This table contains 9 crystals that contain hafnium together with their volume per atom, Poisson's ratio, elastic constant C33 and transverse speed of sound. None of the values were taken from elsewhere, since I calculated all of them with PET-OMat-S in UPET.

| crystal | volume per atom (Å³) | Poisson's ratio | C33 (GPa) | transverse speed of sound (km/s) |
|---|---|---|---|---|
| ZrHfC2 (P4/mmm) | 12.793 | 0.215 | 471.8 | 4.11 |
| HfVSiC (R3m) | 13.628 | 0.352 | 263.4 | 2.55 |
| CeHfN2 (P4/mmm) | 13.791 | 0.278 | 388.0 | 3.13 |
| HfVSiC (P4/mmm) | 14.360 | 0.293 | 454.1 | 2.99 |
| SrHfN2 (R-3m) | 14.435 | 0.207 | 321.6 | 3.61 |
| Sc3HfCu8 (R3m) | 15.020 | 0.330 | 168.8 | 2.34 |
| Hf5P4C (I4/m) | 16.946 | 0.252 | 366.9 | 2.89 |
| HfAl3 (I4/mmm) | 17.154 | 0.226 | 175.2 | 3.33 |
| HfAu3 (R-3m) | 18.697 | 0.409 | 225.3 | 1.26 |

Of all the crystals in the table, ZrHfC2 has the highest elastic constant C33 (471.8 GPa) and Sc3HfCu8 the lowest (168.8 GPa). There is a rough trend in the table. The crystals with a higher elastic constant C33 usually have a smaller volume per atom. I noticed at least one case that does not fit. With 454.1 GPa, the elastic constant C33 of HfVSiC (P4/mmm) is higher than the 263.4 GPa of HfVSiC (R3m), but the volume per atom of HfVSiC (P4/mmm) is larger, at 14.360 Å³ against 13.628 Å³. HfAu3 is another exception: its elastic constant C33 is higher than that of Sc3HfCu8 (225.3 GPa against 168.8 GPa), but its volume per atom is larger (18.697 Å³ against 15.020 Å³). For the 4 crystals that contain carbon, I got a mean elastic constant C33 of 389.1 GPa, compared with 255.8 GPa for all other crystals in the table.